The following table holds calculated values. It gives the maximum shift of a host atom, density of states near the Fermi level, outward shift of the neighbours and defect formation energy for 10 point defects in crystals that contain silicon. The calculations used PBE in GPAW.

| crystal | crystal structure | defect | max. shift of a host atom (Å) | DOS within 0.4 eV of the Fermi level (states/eV per atom) | mean outward shift of neighbours (Å) | defect formation energy (eV) |
|---|---|---|---|---|---|---|
| SnGeSiC | P3m1 | Si-on-Ge antisite, cell of 36 atoms | 0.034 | 0.1 | -0.03 | -0.096 |
| Si7Ge | R3 | Ge-on-Si antisite (site 1 of 3), cell of 32 atoms | 0.062 | 0.1 | 0.05 | -1.266 |
| W3MoSi7Ge | I4mm | Ge-on-W antisite (next to 2 Ge and 8 Si), cell of 24 atoms | 0.081 | 0.3 | 0.06 | 4.930 |
| WSi2 | I4/mmm | Si vacancy, cell of 26 atoms | 0.137 | 0.3 | -0.01 | 2.461 |
| ZrCuSiAs | P4/nmm | Si-on-Cu antisite, cell of 32 atoms | 0.139 | 0.3 | 0.02 | 2.055 |
| BaLi2Si | Pmmn | Ba vacancy, cell of 31 atoms | 0.201 | 0.3 | -0.03 | 2.207 |
| Y10Si3Ge3 | P-62m | Y vacancy (next to 3 Ge), cell of 31 atoms | 0.205 | 0.7 | 0.10 | 3.028 |
| NbSi5C6 | P3m1 | Si vacancy (site 5 of 5), cell of 47 atoms | 0.216 | 0.2 | 0.19 | 5.279 |
| SiGe4C | P3m1 | Si-on-C antisite, cell of 24 atoms | 0.345 | 0.1 | 0.34 | -1.949 |
| WSiC2 | P3m1 | Si-on-C antisite (next to 1 Si and 3 W), cell of 32 atoms | 0.380 | 0.3 | 0.35 | 1.488 |

- Crystals with a larger maximum shift of a host atom mostly have a larger outward shift of the neighbours as well.
- Compare the Ba vacancy in BaLi2Si with the Ge-on-Si antisite in Si7Ge. The maximum shift of a host atom is larger for the Ba vacancy in BaLi2Si (0.201 Å against 0.062 Å). The outward shift of the neighbours is smaller for the Ba vacancy in BaLi2Si (-0.03 Å against 0.05 Å). This runs against the tendency.
- The tendency also fails for the Si-on-Cu antisite in ZrCuSiAs and the Ge-on-W antisite in W3MoSi7Ge. Here the Si-on-Cu antisite in ZrCuSiAs has a larger maximum shift of a host atom (0.139 Å versus 0.081 Å). Its outward shift of the neighbours, however, is smaller (0.02 Å versus 0.06 Å).
- The 4 crystals that contain carbon have a mean outward shift of the neighbours of 0.21 Å. The remaining crystals have a mean of 0.03 Å.

The defects are neutral. Their energies are for atoms exchanged with the pure elements.